The table below lists the shear modulus, density and transverse speed of sound of 11 crystals that contain titanium, all calculated with SevenNet-0 in SevenNet.

| crystal | shear modulus (GPa) | density (g/cm³) | transverse speed of sound (km/s) |
|---|---|---|---|
| Gd2TiN3 (Immm) | 81 | 8.411 | 3.1 |
| TiCrN2 (P4/mmm) | 88 | 5.687 | 3.9 |
| HfTi2VO8 (Cm) | 48 | 4.864 | 3.1 |
| Mg2TiSiO6 (R-3) | 75 | 3.727 | 4.5 |
| Ti6AlSn (P-3m1) | 17 | 5.170 | 1.8 |
| TiZn3 (Cu3Au type) | 24 | 6.688 | 1.9 |
| TiTaNbAl9 (Cm) | 26 | 4.887 | 2.3 |
| Zr2Hf2TiAlN6 (C2) | 118 | 8.597 | 3.7 |
| TiMnO3 (R-3) | 49 | 4.452 | 3.3 |
| Na3Ti2CoO6 (C2/m) | 45 | 4.085 | 3.3 |
| HfTi3CN3 (P4mm) | 142 | 7.520 | 4.3 |

The highest shear modulus belongs to HfTi3CN3 (142 GPa), the lowest to Ti6AlSn (17 GPa). There is a rough trend. A higher transverse speed of sound usually comes with a higher shear modulus. Compare Mg2TiSiO6 and Zr2Hf2TiAlN6: Mg2TiSiO6 has a transverse speed of sound of 4.5 km/s and Zr2Hf2TiAlN6 one of 3.7 km/s, so Mg2TiSiO6 has the higher transverse speed of sound. Its shear modulus is lower, though: 75 GPa for Mg2TiSiO6, 118 GPa for Zr2Hf2TiAlN6.